Density, volume per atom and band gap for a set of crystals that contain chlorine

The table lists the density, volume per atom and band gap of 11 crystals that contain chlorine, calculated with PBEsol in the unnamed plane-wave code. Of the listed quantities, the mean atomic mass is the one that does not depend on the calculations, since the formula determines it.

```
crystal	mean atomic mass (u)	density (g/cm³)	volume per atom (Å³)	band gap (eV)
K5NaMnCl8 (Immm)	37	2.08	29.7	2.5
K4BrCl3 (Pm-3m)	43	2.24	31.7	4.9
CoH4Cl2O2 (C2/m)	18	2.44	12.6	0.3
CsKICl (P4/mmm)	84	3.07	45.2	3.9
Cs2InAgCl6 (Fm-3m)	70	4.16	28.0	0.8
CsTlSnCl6 (F-43m)	74	4.30	28.7	2.4
SrHgCl3 (R3c)	79	4.34	30.2	0.0
ZrCrN2Cl (F222)	41	4.61	14.9	0.0
CsTl3Sn2Cl12 (P-4m2)	78	4.69	27.7	2.3
In2SbCl (Pmn2_1)	97	5.59	28.7	0.2
Cd2BiCl (R3m)	117	5.73	34.0	0.0
```

CsTlSnCl6 and SrHgCl3 have nearly the same density (4.30 g/cm³ and 4.34 g/cm³), but clearly different values of band gap: 2.4 eV and 0.0 eV. As a tendency, a higher density goes with a smaller band gap. A few crystals may depart from it. Not every pair follows the tendency. CsTlSnCl6 has the higher density (4.30 g/cm³, compared with 2.44 g/cm³ for CoH4Cl2O2), yet its band gap is larger (2.4 eV, compared with 0.3 eV). Among the crystals, 3 contain potassium. Their mean band gap is 3.8 eV, while the other crystals have a mean of 0.8 eV.